### Point defects in crystals that contain germanium and their change in volume per atom and distance to the site's neighbours

Here are 18 point defects in crystals that contain germanium, and for each one we've got the change in volume per atom and distance to the site's neighbours, computed with PBEsol using GPAW.

| crystal | crystal structure | defect | change in volume (%) | mean distance to neighbours (Å) |
|---|---|---|---|---|
| SiGeO4 | Cmmm | 12.5% N, +2% biaxial strain in the (001) plane | 1.0 | 1.8834 |
| Ge3SnSe8 | P-4 | Si-doped, cell of 24 atoms | −0.5 | 2.2877 |
| SiGe7 | R3m | P-doped, cell of 32 atoms | 0.4 | 2.4339 |
| SiGe | Cmc2_1 | 12.5% Ga, +2.4% biaxial strain in the (10-10) plane | −0.4 | 2.4605 |
| Si3Ge5 | P3m1 | 16.7% Ga | 1.0 | 2.4694 |
| SiGe2 | P3m1 | 25% As, +4.5% biaxial strain in the (0001) plane | −2.5 | 2.4726 |
| Si5Ge3 | R3m | In-doped, cell of 48 atoms | 0.8 | 2.5524 |
| Si4GeSn3 | P-43m | 8.33% Sb | 0.3 | 2.6127 |
| BaGe5 | Imma | 10% As | 1.1 | 2.6514 |
| Si4Ge7Sn | P3m1 | Sb-doped, cell of 36 atoms | 2.2 | 2.6533 |
| Ge3Sn | P-6m2 | 25% In | −0.2 | 2.6670 |
| RuGe | P2_13 | Os-doped, cell of 32 atoms | 0.2 | 2.7703 |
| Mg2Ge | antifluorite | P-doped, cell of 24 atoms | −1.1 | 2.7772 |
| Si2GeSn | Pmm2 | Sb-doped, cell of 24 atoms | 2.3 | 2.7964 |
| Ti2Si3Ge | P2/c | 25% Nb | 0.9 | 2.8544 |
| Ge2TeS | R3m | 25% Bi | −0.8 | 2.9070 |
| Ca4SiGe | P4/mmm | P-doped, cell of 24 atoms | −1.9 | 3.0712 |
| Ba2Ge | Pnma | 12.5% Sr | −1.5 | 3.2462 |

As far as this table goes, distance to the site's neighbours and change in volume per atom look unrelated. If you only looked at distance to the site's neighbours, you'd call SiGe with 12.5% Ga (2.4605 Å) and SiGe2 with 25% As (2.4726 Å) alike. Their change in volume per atom of −0.4 % and −2.5 % says otherwise. Of all the crystals listed, Sb-doped Si2GeSn comes out with the largest change in volume per atom, 2.3 %, while SiGe2 with 25% As has the smallest, −2.5 %.